Crystals that contain oxygen, computed reflectances at 589 nm

Calculated values of reflectances at 589 nm for 10 crystals that contain oxygen follow. Method: HSE06+BSE. Program: VASP 6.6.1. All structures had been relaxed with r2SCAN prior to the calculations. The column of mean atomic mass comes from the chemical formula alone.

```
crystal                    mean atomic mass (u)  reflectance at 589 nm (%)
TaInSn2O6 (Fm-3m)                            63                       23.4
ScAl2Ag3O6 (C2/m)                            43                       18.6
ScAgO2 (R-3m)                                46                       17.7
Ta2ZnO6 (P4_2/mnm)                           58                       16.9
Zr3HfO8 (I-42m)                              48                       15.6
CuCNO (P6_3mc)                               26                       12.4
ZnGeO3 (R3c)                                 37                       12.0
MgZnGa2In2O8 (Pm)                            42                       11.8
Sr2SiGeO6 (P4/mmm)                           37                       11.6
SrSiO3 (cubic perovskite)                    33                       10.8
```

TaInSn2O6 has the highest reflectance at 589 nm in the table (23.4 %), and SrSiO3 has the lowest reflectance at 589 nm (10.8 %). Where the mean atomic mass is higher, the reflectance at 589 nm is usually higher too. Compare Sr2SiGeO6 and CuCNO: mean atomic mass 37 u against 26 u, reflectance at 589 nm 11.6 % against 12.4 %. Despite the higher mean atomic mass, Sr2SiGeO6 has the lower reflectance at 589 nm.